This memo covers 9 crystals of four elements. Their formation energies come from r2SCAN+rVV10 calculations run in VASP and are given in the table that follows. The mean atomic mass is listed for reference only. It is taken from the formula and was not calculated.

| crystal | formation energy (eV/atom) | mean atomic mass (u) |
|---|---|---|
| ReW3Te4Se4 (P3m1) | -0.2201 | 130.3 |
| AgPbSBr (P4/nmm) | -0.2754 | 106.8 |
| Pt2Mo2Te7Se (Pm) | -0.2966 | 129.5 |
| PtWSe2S2 (C2/m) | -0.3390 | 100.2 |
| VW3Te4Se4 (P3m1) | -0.3853 | 119.1 |
| In8MoSe6S (P3m1) | -0.3934 | 95.0 |
| NbPtSe2S2 (P3m1) | -0.7543 | 85.0 |
| Hf2TiSe4S2 (P-3m1) | -1.5247 | 87.2 |
| HfNb2GeO8 (Pmm2) | -2.7208 | 47.1 |

Sorting by formation energy and by mean atomic mass gives broadly similar orders, since crystals with a higher formation energy tend to have a higher mean atomic mass. When AgPbSBr and Pt2Mo2Te7Se are compared, the tendency is reversed: AgPbSBr has the higher formation energy, -0.2754 eV/atom against -0.2966 eV/atom, yet its mean atomic mass is lower, 106.8 u against 129.5 u. The highest formation energy in the table belongs to ReW3Te4Se4, and the lowest formation energy belongs to HfNb2GeO8.